**Computed mean nearest-neighbour distance, minimum direct gap and formation energy for a set of crystals that contain lithium**

The table below lists the mean nearest-neighbour distance, minimum direct gap and formation energy of 9 crystals that contain lithium. All values were calculated with optB88-vdW in CP2K.

\begin{tabular}{lrrrr}
\hline
crystal & structure & mean nearest-neighbour distance (Å) & minimum direct gap (eV) & formation energy (eV/atom) \\
\hline
KLiSn4I10 & I422 & 3.17 & 1.5 & -1.05 \\
KLiSn4Br10 & I422 & 2.95 & 2.3 & -1.28 \\
Cs2LiBiCl6 & Fm-3m & 2.83 & 3.9 & -1.89 \\
KLiSn4Cl10 & I422 & 2.78 & 3.0 & -1.45 \\
LiCuCl2 & P4/mmm & 2.56 & 1.5 & -1.27 \\
LiAlS2 & R-3m & 2.48 & 3.1 & -1.49 \\
LiCl & I4/mmm & 2.48 & 5.7 & -2.03 \\
LiGaS2 & I-42d & 2.34 & 2.7 & -1.21 \\
Li2Al2SeS3 & C2 & 2.33 & 3.5 & -1.46 \\
\hline
\end{tabular}

In this table, a larger minimum direct gap mostly goes along with a lower formation energy. One exception is LiGaS2 compared with KLiSn4Br10: its minimum direct gap is larger, 2.7 eV against 2.3 eV, but its formation energy of -1.21 eV/atom is higher than the -1.28 eV/atom of KLiSn4Br10.